Below are elastic constant C33, elastic constant C44, mean nearest-neighbour distance and Young's modulus for 16 crystals that contain sulfur. All values come from PET-OMAD-S calculations run in UPET.

```
crystal            C33 (GPa)  C44 (GPa)  mean nearest-neighbour distance (Å)  Young's modulus (GPa)
Sn6SeS5 (P-3m1)           74      47.05                                 2.88                     65
MgSnSeS (R3m)             97      40.66                                 2.74                     79
AlGaCdS4 (I-4)            55      32.30                                 2.30                     59
Be3CdSe2S2 (P3m1)        172      31.61                                 2.17                     97
Cd2SeS (P4/mmm)          132      26.75                                 2.76                     85
La2S3 (P-3m1)             61      24.87                                 2.85                     45
ZnHgSiS4 (I-4)            48      23.59                                 2.23                     57
Ga2TeS (P4/mmm)          113      23.40                                 2.75                     70
GaCuS2 (P3m1)            152      22.75                                 2.23                     71
Mg3Zn3TeS5 (P3m1)        100      16.51                                 2.38                     55
ZnHgTeS (R3m)             92      14.64                                 2.45                     50
Cd8TeSe3S4 (P3m1)         86      12.95                                 2.56                     41
Cd6TeSe2S3 (P31m)         84      12.55                                 2.57                     40
CdHgS2 (P3m1)             93      12.44                                 2.53                     41
MgHg3Se2S2 (P3m1)         79       9.53                                 2.55                     33
Sn2SeS (P4/mmm)          131       8.90                                 2.92                     57
```

The highest Young's modulus belongs to Be3CdSe2S2 with 97 GPa, the lowest Young's modulus to MgHg3Se2S2 with 33 GPa. A higher Young's modulus tends to come with a higher elastic constant C44. Compare Cd2SeS and Sn6SeS5. With 85 GPa, the Young's modulus of Cd2SeS is higher than the 65 GPa of Sn6SeS5, yet its elastic constant C44, 26.75 GPa, is lower than 47.05 GPa. Sn2SeS and Cd8TeSe3S4 also run against the trend. The Young's modulus of Sn2SeS is higher (57 GPa against 41 GPa), but the elastic constant C44 of Sn2SeS, 8.90 GPa, is lower than the 12.95 GPa found for Cd8TeSe3S4.